Crystals of space group I-42d: lattice parameter a and band gap

The table that follows gathers 17 crystals of space group I-42d together with their lattice parameter a and band gap. The values are not measured but calculated, with HISS as implemented in the unnamed code.

\begin{tabular}{lrr}
\hline
crystal & a (Å) & band gap (eV) \\
\hline
SiSnP2 & 6.55 & 0.000 \\
GePbP2 & 6.73 & 0.274 \\
SiPbP2 & 6.66 & 0.310 \\
CdGeAs2 & 5.94 & 0.918 \\
ZnGeSb2 & 6.10 & 0.934 \\
ZnPbP2 & 5.71 & 0.986 \\
MgGeSb2 & 6.40 & 1.348 \\
AgInTe2 & 6.51 & 1.387 \\
GaAgSe2 & 6.01 & 1.929 \\
CdSiAs2 & 5.88 & 1.970 \\
MgGeAs2 & 5.94 & 2.003 \\
ScCuTe2 & 6.25 & 2.184 \\
ZnGeP2 & 5.44 & 2.222 \\
CdSiP2 & 5.66 & 2.274 \\
AlCuS2 & 5.33 & 3.696 \\
LiGaSe2 & 5.85 & 3.701 \\
SiO2 & 5.04 & 8.551 \\
\hline
\end{tabular}

The largest lattice parameter a in the table belongs to GePbP2 and the smallest to SiO2. Looking down the table, I see that the crystals with a larger lattice parameter a mostly show a smaller band gap. I note an exception in ScCuTe2 and ZnPbP2. Although ScCuTe2 has a larger lattice parameter a (6.25 Å) than ZnPbP2 (5.71 Å), its band gap of 2.184 eV is larger than the 0.986 eV found for ZnPbP2. I find another exception in AgInTe2 and CdGeAs2. With a lattice parameter a of 6.51 Å, AgInTe2 exceeds CdGeAs2 (5.94 Å), but the band gap of AgInTe2, 1.387 eV, is larger than the 0.918 eV found for CdGeAs2.